The table below lists the volume per atom, Poisson's ratio and shear modulus of 9 crystals that contain nitrogen, all calculated with GFN1-xTB in tblite.

\begin{tabular}{lrrr}
\hline
crystal & volume per atom (Å³) & Poisson's ratio & shear modulus (GPa) \\
\hline
TiGa3N4 (Pm-3m) & 9.959 & 0.2352 & 76 \\
TiSi4GeN8 (I-4) & 10.662 & 0.3152 & 77 \\
Ga2In2AsN3 (Pm) & 16.957 & 0.3366 & 28 \\
HfSi4GeN8 (F-43m) & 9.886 & 0.2709 & 105 \\
BN (P-6m2) & 9.248 & 0.2405 & 79 \\
Si5SnN8 (I-4) & 10.915 & 0.3227 & 73 \\
B5As2N3 (Imm2) & 8.589 & 0.1836 & 194 \\
Al5P4N (R3m) & 19.812 & 0.2907 & 35 \\
ScGa5N6 (Cm) & 12.345 & 0.3264 & 40 \\
\hline
\end{tabular}

At one end of the range stands Al5P4N, with a volume per atom of 19.812 Å³, and at the other B5As2N3, with 8.589 Å³. Crystals with a higher shear modulus tend to have a smaller volume per atom. An example of an exception is provided by TiSi4GeN8 and TiGa3N4. The shear modulus is higher for TiSi4GeN8 (77 GPa) than for TiGa3N4 (76 GPa), but the volume per atom is larger for TiSi4GeN8, at 10.662 Å³ against 9.959 Å³.